**Computed effective electron mass, volume per atom and density across crystals that contain phosphorus**

Below are 9 crystals that contain phosphorus with their effective electron mass, volume per atom and density. All values were calculated in Quantum ESPRESSO 7.5 at the PBE level.

\begin{tabular}{lrrr}
\hline
crystal & electron mass (mₑ) & volume per atom (Å³) & density (g/cm³) \\
\hline
LiPS3 (C2/m) & 1.635 & 22.143 & 2.011 \\
Al4AsP3O16 (I-4) & 0.855 & 16.230 & 2.267 \\
Na3PSe2S2 (Fmm2) & 0.653 & 23.779 & 2.811 \\
Al3As2P (P3m1) & 0.332 & 22.623 & 3.202 \\
Y4P2S3 (P-43m) & 0.196 & 29.582 & 3.204 \\
Li2PtP2O7 (Imma) & 3.063 & 13.139 & 4.033 \\
In3BP4 (P-43m) & 0.278 & 22.001 & 4.521 \\
Ga2In3AsP4 (R3m) & 0.035 & 24.741 & 4.582 \\
Bi4PClO4 (C2/m) & 0.197 & 19.524 & 8.219 \\
\hline
\end{tabular}

Range of effective electron mass: from 0.035 mₑ for Ga2In3AsP4 up to 3.063 mₑ for Li2PtP2O7. Where the effective electron mass is larger, the volume per atom tends to be smaller.

Against the trend, Na3PSe2S2 has a volume per atom of 23.779 Å³, larger than the 19.524 Å³ of Bi4PClO4, even though its effective electron mass of 0.653 mₑ is larger than the 0.197 mₑ of Bi4PClO4. Split by whether they contain oxygen: 3 crystals do, with a mean effective electron mass of 1.372 mₑ, and the rest average 0.521 mₑ. Y4P2S3 and Bi4PClO4 have nearly the same effective electron mass (0.196 mₑ and 0.197 mₑ) but clearly different volumes per atom (29.582 Å³ and 19.524 Å³).

Densities from PBE are usually slightly too low, since its volumes come out slightly too large.